The bulk modulus, elastic constant C13, maximum zone-centre phonon frequency without LO shift and transverse speed of sound shown for these 8 crystals that contain sulfur are calculated values, obtained with PET-OMAD-S in UPET.

| crystal | bulk modulus (GPa) | C13 (GPa) | max. phonon at Γ, no LO shift (cm⁻¹) | transverse speed of sound (km/s) |
|---|---|---|---|---|
| MgCd3SeS3 (R3m) | 57 | 41.0 | 327 | 1.89 |
| AlPS4 (I-4) | 24 | 22.9 | 538 | 2.59 |
| MgPb2S3 (P-3m1) | 60 | 38.3 | 299 | 2.42 |
| InSbS2 (R-3m) | 51 | 45.4 | 223 | 1.81 |
| ZnS (P6_3mc) | 76 | 43.6 | 336 | 2.85 |
| Pb2SeS (P4/mmm) | 50 | 10.2 | 90 | 1.71 |
| HfGeS (P4/nmm) | 132 | 72.9 | 294 | 2.85 |
| MgHgS2 (P6_3mc) | 57 | 40.7 | 371 | 1.74 |

The highest bulk modulus in the table belongs to HfGeS, at 132 GPa, and the lowest bulk modulus to AlPS4, at 24 GPa. Sorting the table by bulk modulus reveals a broad trend: crystals with a higher bulk modulus mostly have a higher elastic constant C13 too. MgPb2S3 and InSbS2 do not fit the pattern. The bulk modulus of MgPb2S3, 60 GPa, is higher than that of InSbS2, 51 GPa, but its elastic constant C13 is lower: 38.3 GPa versus 45.4 GPa. A close match in bulk modulus does not guarantee one in elastic constant C13. InSbS2 (51 GPa) and Pb2SeS (50 GPa) show this, with elastic constants C13 of 45.4 GPa and 10.2 GPa.